Results for crystals of the CsCl type: electron–phonon coupling constant, phonon-limited resistivity at 300 K and lattice parameter a

We calculated the electron–phonon coupling constant, phonon-limited resistivity at 300 K and lattice parameter a of 9 crystals of the CsCl type with PBEsol, using the unnamed plane-wave code. The values are collected below.

```json
[
  {"crystal": "OsSi", "electron–phonon coupling λ": 0.168, "resistivity from phonons at 300 K (μΩ cm)": 4, "a (Å)": 2.93},
  {"crystal": "LiPd", "electron–phonon coupling λ": 0.153, "resistivity from phonons at 300 K (μΩ cm)": 3, "a (Å)": 2.94},
  {"crystal": "CuPd", "electron–phonon coupling λ": 0.114, "resistivity from phonons at 300 K (μΩ cm)": 4, "a (Å)": 2.96},
  {"crystal": "AlPd", "electron–phonon coupling λ": 0.443, "resistivity from phonons at 300 K (μΩ cm)": 8, "a (Å)": 3.04},
  {"crystal": "MgRh", "electron–phonon coupling λ": 0.184, "resistivity from phonons at 300 K (μΩ cm)": 5, "a (Å)": 3.08},
  {"crystal": "LiMg", "electron–phonon coupling λ": 0.316, "resistivity from phonons at 300 K (μΩ cm)": 7, "a (Å)": 3.41},
  {"crystal": "YCu", "electron–phonon coupling λ": 0.378, "resistivity from phonons at 300 K (μΩ cm)": 17, "a (Å)": 3.42},
  {"crystal": "LuAg", "electron–phonon coupling λ": 0.282, "resistivity from phonons at 300 K (μΩ cm)": 14, "a (Å)": 3.50},
  {"crystal": "LaMg", "electron–phonon coupling λ": 0.495, "resistivity from phonons at 300 K (μΩ cm)": 41, "a (Å)": 3.91}
]
```

The lattice parameter a mostly follows the phonon-limited resistivity at 300 K. A crystal whose phonon-limited resistivity at 300 K is higher usually also has a larger lattice parameter a. An exception appears with OsSi, whose phonon-limited resistivity at 300 K of 4 μΩ cm exceeds that of LiPd (3 μΩ cm). Its lattice parameter a, 2.93 Å, is nevertheless smaller than that of LiPd, 2.94 Å. At the two ends of the lattice parameter a range are LaMg, with 3.91 Å, and OsSi, with 2.93 Å.